### Crystals of space group Fm-3m: mean nearest-neighbour distance and band gap

The mean nearest-neighbour distance and band gap in this table were calculated for 11 crystals of space group Fm-3m with PBEsol. The calculations were run in Quantum ESPRESSO. The column for mean atomic mass needs no calculation, since it follows from the chemical formula.

```json
[
  {"crystal": "CaAl2GeO6", "mean nearest-neighbour distance (Å)": 2.005, "band gap (eV)": 0.000, "mean atomic mass (u)": 26},
  {"crystal": "TiTaGe2O6", "mean nearest-neighbour distance (Å)": 2.110, "band gap (eV)": 0.000, "mean atomic mass (u)": 47},
  {"crystal": "LaYSc2O6", "mean nearest-neighbour distance (Å)": 2.164, "band gap (eV)": 2.491, "mean atomic mass (u)": 41},
  {"crystal": "MgAg6Cl8", "mean nearest-neighbour distance (Å)": 2.623, "band gap (eV)": 0.986, "mean atomic mass (u)": 64},
  {"crystal": "Rb2SnCl6", "mean nearest-neighbour distance (Å)": 2.696, "band gap (eV)": 2.427, "mean atomic mass (u)": 56},
  {"crystal": "Cs2LiBiCl6", "mean nearest-neighbour distance (Å)": 2.799, "band gap (eV)": 3.523, "mean atomic mass (u)": 69},
  {"crystal": "LiScAl6", "mean nearest-neighbour distance (Å)": 2.858, "band gap (eV)": 0.000, "mean atomic mass (u)": 27},
  {"crystal": "Ag3Sn", "mean nearest-neighbour distance (Å)": 2.869, "band gap (eV)": 0.000, "mean atomic mass (u)": 111},
  {"crystal": "Ba6In2NF", "mean nearest-neighbour distance (Å)": 2.926, "band gap (eV)": 0.000, "mean atomic mass (u)": 109},
  {"crystal": "Cs3TlCl6", "mean nearest-neighbour distance (Å)": 2.939, "band gap (eV)": 2.601, "mean atomic mass (u)": 82},
  {"crystal": "In3Au", "mean nearest-neighbour distance (Å)": 3.093, "band gap (eV)": 0.000, "mean atomic mass (u)": 135}
]
```

Crystals with a larger mean nearest-neighbour distance mostly also have a higher mean atomic mass. LiScAl6 goes against this trend. Its mean nearest-neighbour distance is larger than that of MgAg6Cl8, 2.858 Å against 2.623 Å. Yet its mean atomic mass is lower, 27 u against 64 u. The mean nearest-neighbour distance ranges from 2.005 Å for CaAl2GeO6 to 3.093 Å for In3Au.